# Poisson's ratio, lattice parameter a and elastic constant C11 of crystals with the Heusler structure

Here we look at 13 crystals with the Heusler structure. Their Poisson's ratio, lattice parameter a and elastic constant C11 were calculated with PET-OMAD-S in UPET and are given in the table. The column with the mean atomic mass needs no calculation, since the formula fixes it.

| crystal | mean atomic mass (u) | Poisson's ratio | a (Å) | C11 (GPa) |
|---|---|---|---|---|
| YInPd2 | 104.1 | 0.3725 | 6.6878 | 140 |
| YCu2Pb | 105.8 | 0.3470 | 6.6564 | 106 |
| LuInPd2 | 125.7 | 0.3744 | 6.6212 | 136 |
| HfZnAu2 | 159.5 | 0.4250 | 6.4915 | 162 |
| LiIn2Rh | 84.9 | 0.3282 | 6.4237 | 118 |
| LiMg2Pt | 62.7 | 0.2923 | 6.3613 | 95 |
| RuWMo2 | 119.2 | 0.3683 | 6.2206 | 347 |
| LiZn2Au | 83.7 | 0.3890 | 6.1129 | 93 |
| MgNi2Sn | 65.1 | 0.3204 | 6.0928 | 150 |
| LiAl2Pt | 64.0 | 0.3181 | 6.0371 | 144 |
| LiGa2Rh | 62.3 | 0.3580 | 5.9840 | 127 |
| LiAl2Rh | 41.0 | 0.2933 | 5.9771 | 148 |
| Al2CuRh | 55.1 | 0.3673 | 5.9282 | 173 |

The mean atomic mass and the Poisson's ratio mostly rise together here. The tendency does not hold everywhere. Compare MgNi2Sn and Al2CuRh: the mean atomic mass is 65.1 u for MgNi2Sn and 55.1 u for Al2CuRh, while the Poisson's ratio is 0.3204 for MgNi2Sn and 0.3673 for Al2CuRh, so the Poisson's ratio of MgNi2Sn is lower. The Poisson's ratio spans from 0.2923 for LiMg2Pt to 0.4250 for HfZnAu2.